**Calculated effective hole mass and minimum direct gap for crystals of three elements**

We calculated the effective hole mass and minimum direct gap of 9 crystals of three elements with LAK, using VASP 6.6.1. The table collects the results. All structures were first relaxed with LDA. The calculations here then started from them. The column with the mean atomic mass needs no calculation. The formula fixes it.

| crystal | structure | mean atomic mass (u) | hole mass (mₑ) | minimum direct gap (eV) |
|---|---|---|---|---|
| Li7TaO6 | R3 | 23 | 1.201 | 5.516 |
| Li7TaS6 | R3 | 30 | 0.529 | 1.854 |
| YScN2 | C2/m | 40 | 0.383 | 1.144 |
| AlIn3O6 | R3 | 47 | 2.857 | 3.018 |
| ScTaO4 | P-4m2 | 48 | 1.201 | 3.758 |
| Li7TaSe6 | R3 | 50 | 0.413 | 1.240 |
| Ta3VO10 | Pm | 54 | 2.371 | 2.018 |
| Lu2CdS4 | spinel | 84 | 0.519 | 1.854 |
| IrSbS | Pmn2_1 | 115 | 0.475 | 1.455 |

Crystals with a larger effective hole mass mostly have a larger minimum direct gap too. AlIn3O6 and Li7TaO6 go against this. AlIn3O6 has the larger effective hole mass, 2.857 mₑ to 1.201 mₑ, while its minimum direct gap of 3.018 eV is smaller than the 5.516 eV of Li7TaO6. The effective hole mass ranges from 0.383 mₑ for YScN2 up to 2.857 mₑ for AlIn3O6.